The gap between filled and empty levels and maximum atomic spin moment shown here were obtained from r2SCAN calculations in VASP 6.6.1 for 10 point defects in crystals that contain oxygen.

| crystal | crystal structure | defect | gap between filled and empty levels (eV) | max. spin moment of an atom (μB) |
|---|---|---|---|---|
| PbTiO3 | P4mm | P-doped, cell of 40 atoms | 0.089 | 0.19 |
| Si3GeO8 | C2 | Al-doped, cell of 48 atoms | 0.106 | 0.19 |
| BaAlBO3F2 | P-62c | 25% La | 0.000 | 0.59 |
| La2Ti2O7 | Fd-3m | Ti vacancy, cell of 43 atoms | 0.000 | 0.60 |
| YTaO4 | P2/c | 25% Hf | 0.329 | 0.61 |
| SiO2 | P3_221 | 4.17% Li | 0.491 | 0.67 |
| ZrGeO4 | I4_1/a | Ta-doped, cell of 24 atoms | 0.702 | 0.73 |
| WO3 | P4/ncc | Sc-doped, cell of 32 atoms | 0.000 | 1.08 |
| MgCr2O4 | spinel | 25% Mn | 0.350 | 3.76 |
| Zn2CdO3 | Cm | 25% Mn | 0.000 | 4.39 |

No clear relation between maximum atomic spin moment and gap between filled and empty levels could be seen in this table.